The density, longitudinal speed of sound and Poisson's ratio of crystals that contain vanadium

Using the unnamed code, the density, longitudinal speed of sound and Poisson's ratio of 8 crystals that contain vanadium were calculated with HSE06. The results are set out in the table below.

```
crystal	density (g/cm³)	longitudinal speed of sound (km/s)	Poisson's ratio
VNi4Mo (Pmmm)	9.21	6.38	0.33
Nb3V3CoRh (R3)	8.47	6.52	0.31
V3WSi2 (Fmm2)	8.16	6.96	0.28
VMoSi2Ge2 (Aem2)	7.04	7.41	0.19
VN (WC type)	6.52	10.99	0.19
VCo2Si2 (I4/mmm)	6.27	7.30	0.31
Ti2VC3 (Immm)	5.33	10.62	0.20
V2Al (I4/mmm)	5.14	7.74	0.24
```

Although VMoSi2Ge2 and VCo2Si2 are almost alike in longitudinal speed of sound (7.41 km/s against 7.30 km/s), they are clearly apart in Poisson's ratio, with 0.19 and 0.31. There is a tendency for longitudinal speed of sound and Poisson's ratio to run in opposite directions: a higher longitudinal speed of sound generally comes with a lower Poisson's ratio. Compare Ti2VC3 with VMoSi2Ge2. The longitudinal speed of sound of Ti2VC3 is 10.62 km/s, that of VMoSi2Ge2 7.41 km/s, and yet the Poisson's ratio of Ti2VC3 (0.20) is higher than that of VMoSi2Ge2 (0.19).